## Data set: band gap and formation energy of crystals of space group P4/nmm

We calculate the band gap and formation energy of 10 crystals of space group P4/nmm with TPSS, running VASP 6.6.1, and collect the results in this table. The mean atomic mass does not come from the calculations. It follows directly from the formula.

```
crystal  band gap (eV)  mean atomic mass (u)  formation energy (eV/atom)
TaMoN             0.00                 96.97                       -0.81
TaNbN             0.00                 95.95                       -0.73
SrZnPF            1.01                 50.74                       -1.92
KLiTe             2.68                 57.88                       -1.14
SrZnNF            1.30                 46.50                       -1.55
TaAlN             0.00                 73.98                       -0.59
TaCrN             0.00                 82.32                       -0.80
TiTaN             0.00                 80.94                       -0.82
WO3               0.51                 57.96                       -2.07
CsLiTe            2.57                 89.15                       -1.14
```

The 5 crystals that contain tantalum have a mean band gap of 0.00 eV. The others average 1.61 eV. The formation energy and the band gap tend to move in opposite directions: a higher formation energy usually comes with a smaller band gap. The tendency does not hold for KLiTe and WO3. Although KLiTe has a higher formation energy (-1.14 eV/atom, against -2.07 eV/atom for WO3), its band gap of 2.68 eV is larger than the 0.51 eV of WO3.